**Calculated shear modulus, minimum optical phonon frequency and mean nearest-neighbour distance of crystals of space group P2/m**

Using PET-OMat-S as implemented in UPET, we computed the shear modulus, minimum optical phonon frequency and mean nearest-neighbour distance of 7 crystals of space group P2/m. The table below summarizes these values.

```
crystal       shear modulus (GPa)  min. optical phonon at Γ (cm⁻¹)  mean nearest-neighbour distance (Å)
ZrNbMo2N4                   175.1                           -182.6                                2.205
Gd2Fe3Ru3Si4                 78.7                            -31.8                                2.490
TiNb3O8                     102.2                             88.5                                2.022
CoIr2RuSi8                   46.8                             56.5                                2.382
Ni4HCl                       30.2                             52.4                                1.888
BaCaMg4P4                    37.1                             92.8                                2.698
Ir3WO8                       91.4                             98.0                                1.985
```

Of all the entries, BaCaMg4P4 reaches the largest mean nearest-neighbour distance, 2.698 Å, whereas Ni4HCl shows the smallest, 1.888 Å. Across these crystals, knowing the minimum optical phonon frequency says little about the mean nearest-neighbour distance. In the phonon table, negative frequencies stand for imaginary modes, which indicate that the structure is not stable in this form.